Computed values for crystals of three elements: density, volume per atom and formation energy

I calculated the density, volume per atom and formation energy of 8 crystals of three elements with r2SCAN, using VASP, and put the results in the table below. The mean atomic mass column comes straight from the chemical formula, not from the calculations.

| crystal | structure | density (g/cm³) | volume per atom (Å³) | formation energy (eV/atom) | mean atomic mass (u) |
|---|---|---|---|---|---|
| Zn2PCl | P3m1 | 3.64 | 22.49 | -0.570 | 49 |
| B3SbP2 | Cmc2_1 | 4.39 | 13.62 | -0.104 | 36 |
| MoSnS4 | Cmmm | 4.49 | 21.16 | -0.368 | 57 |
| TiPbSe3 | P4mm | 5.73 | 28.50 | -0.877 | 98 |
| Sr4Bi2O | I4/mmm | 5.87 | 31.72 | -1.725 | 112 |
| CrOsO6 | P4/mbm | 5.91 | 11.88 | -1.136 | 42 |
| NbMoN2 | P6_3/mmc | 8.57 | 10.50 | -0.825 | 54 |
| TiZn2Pt | Heusler | 10.82 | 14.34 | -0.519 | 93 |

- I get the largest volume per atom for Sr4Bi2O, 31.72 Å³, and the smallest volume per atom for NbMoN2, 10.50 Å³.
- I see a tendency for a larger volume per atom to come with a higher mean atomic mass, with a few entries that don't follow it.
- It doesn't hold for every pair. For Zn2PCl I get a volume per atom of 22.49 Å³ and a mean atomic mass of 49 u, for TiZn2Pt a volume per atom of 14.34 Å³ and a mean atomic mass of 93 u, so Zn2PCl has the larger volume per atom but its mean atomic mass is lower.
- B3SbP2 and NbMoN2 break the trend as well. B3SbP2 has the larger volume per atom of the two (13.62 Å³ vs. 10.50 Å³), but its mean atomic mass of 36 u is lower than the 54 u I get for NbMoN2.